### Calculated values of elastic constant C33 and mean nearest-neighbour distance across crystals of two elements

The table below lists the elastic constant C33 and mean nearest-neighbour distance of 13 crystals of two elements, calculated with PET-MAD-S 1.6 in UPET.

```
crystal	structure	C33 (GPa)	mean nearest-neighbour distance (Å)
Ta8C5	R-3m	425	2.18
WP	wurtzite	385	2.38
Ti4Al3	P6/mmm	210	2.56
V2Ga	I4/mmm	203	2.58
TaAl5	P-3m1	181	2.81
BeSe	wurtzite	175	2.24
ScTi5	P-62m	164	2.90
Nb7Mo	I4/mmm	159	2.84
NaPd2	P6_3/mmc	149	2.80
TaNb7	I4/mmm	139	2.86
Mg3P2	P-3m1	110	2.58
Lu2Y	R-3m	72	3.42
GaBi	P4/mmm	49	3.29
```

The mean nearest-neighbour distance and the elastic constant C33 broadly move in opposite directions: crystals with a larger mean nearest-neighbour distance mostly show a lower elastic constant C33. For ScTi5 and Mg3P2 the pattern is reversed: ScTi5 has the larger mean nearest-neighbour distance (2.90 Å vs 2.58 Å) but the higher elastic constant C33 (164 GPa vs 110 GPa). Of the crystals listed, Lu2Y has the largest mean nearest-neighbour distance (3.42 Å) and Ta8C5 the smallest (2.18 Å).